### Table of elastic constant C11 and density for crystals that contain germanium

The table lists the calculated elastic constant C11 and density of 11 crystals that contain germanium. All values were obtained with MACE-MPA-0 in MACE.

| crystal | structure | C11 (GPa) | density (g/cm³) |
|---|---|---|---|
| Ir7SiGe | P3m1 | 428.4 | 17.85 |
| Ge5SnN8 | R-3m | 388.8 | 6.51 |
| Ru8Si7Ge | R3 | 353.9 | 8.38 |
| ZrNbGe2O8 | I-4m2 | 327.2 | 5.33 |
| SrGe2PbO6 | P4/mmm | 323.1 | 7.58 |
| Co3WSi3Ge | R3 | 307.7 | 8.80 |
| Sr2HfGeO6 | Fm-3m | 297.7 | 6.88 |
| HfTiGe2O6 | P4/mmm | 240.8 | 6.00 |
| Si5GeSnC5 | P3m1 | 237.5 | 4.26 |
| MnCoRhGe | F-43m | 235.4 | 9.17 |
| TaNbGe2 | R-3m | 222.2 | 9.74 |

Within this table, knowing the elastic constant C11 of a crystal does not indicate its density. In the table, the density of Ir7SiGe (17.85 g/cm³) is the highest, and that of Si5GeSnC5 (4.26 g/cm³) the lowest.